## Calculated work function, density of states near the Fermi level and maximum atomic spin moment of films with (001) faces

The table lists the work function, density of states near the Fermi level and maximum atomic spin moment of 6 films with (001) faces, calculated with PBEsol in SIESTA 5.4.2. The geometries are those obtained from an earlier relaxation with PBE.

```
crystal        crystal structure    film  work function (eV)  DOS within 0.2 eV of the Fermi level (states/eV per atom)  max. spin moment of an atom (μB)
Ni2Cu3(001)                 Immm  19.0 Å                4.10                                                      1.047                              0.44
Ni(001)                      fcc   8.8 Å                4.83                                                      1.775                              0.74
AlCo2Cu2(001)             I4/mmm  21.9 Å                4.42                                                      1.144                              0.86
MnGe(001)                  P2_13   7.1 Å                4.27                                                      0.703                              3.14
Fe(001)                      bcc   7.1 Å                3.42                                                      1.030                              3.11
Ni3Pd2(001)                 C2/m   5.5 Å                4.52                                                      1.570                              0.88
```

For most crystals in the table, a higher density of states near the Fermi level is accompanied by a larger work function. An exception to this tendency is Ni2Cu3(001): its density of states near the Fermi level is higher than that of MnGe(001) (1.047 states/eV per atom against 0.703 states/eV per atom), yet its work function is smaller (4.10 eV against 4.27 eV). The work function ranges from 3.42 eV for Fe(001) to 4.83 eV for Ni(001).